# Films that contain phosphorus: calculated minimum direct gap, ionisation energy and surface energy

The table below collects the calculated minimum direct gap, ionisation energy and surface energy of 7 films that contain phosphorus, obtained with PBEsol in Quantum ESPRESSO.

```json
[
  {"crystal": "GaP(110)", "crystal structure": "zinc blende", "film": "5.8 Å", "minimum direct gap (eV)": 0.8, "ionisation energy (eV)": 5.4, "surface energy (J/m²)": 0.94},
  {"crystal": "In5SbP4(100)", "crystal structure": "I-4m2", "film": "4.3 Å", "minimum direct gap (eV)": 1.1, "ionisation energy (eV)": 4.7, "surface energy (J/m²)": 0.51},
  {"crystal": "Ga3AsP2(010)", "crystal structure": "Imm2", "film": "11.7 Å", "minimum direct gap (eV)": 1.5, "ionisation energy (eV)": 5.1, "surface energy (J/m²)": 0.88},
  {"crystal": "BP(110)", "crystal structure": "zinc blende", "film": "6.4 Å", "minimum direct gap (eV)": 1.5, "ionisation energy (eV)": 5.8, "surface energy (J/m²)": 2.19},
  {"crystal": "In3As2P(11-20)", "crystal structure": "P3m1", "film": "4.2 Å", "minimum direct gap (eV)": 1.6, "ionisation energy (eV)": 5.2, "surface energy (J/m²)": 0.48},
  {"crystal": "AlB3PN3(010)", "crystal structure": "Cm", "film": "5.6 Å", "minimum direct gap (eV)": 1.7, "ionisation energy (eV)": 5.4, "surface energy (J/m²)": 1.09},
  {"crystal": "AlP(11-20)", "crystal structure": "wurtzite", "film": "17.4 Å", "minimum direct gap (eV)": 1.7, "ionisation energy (eV)": 5.7, "surface energy (J/m²)": 0.92}
]
```

Between In3As2P(11-20) and BP(110) lies the full spread in surface energy, from 0.48 J/m² to 2.19 J/m². As a rule, the ionisation energy tends to be higher where the surface energy is higher. For AlB3PN3(010), the surface energy of 1.09 J/m² exceeds the 0.92 J/m² of AlP(11-20), yet its ionisation energy is lower, 5.4 eV against 5.7 eV, contrary to the trend.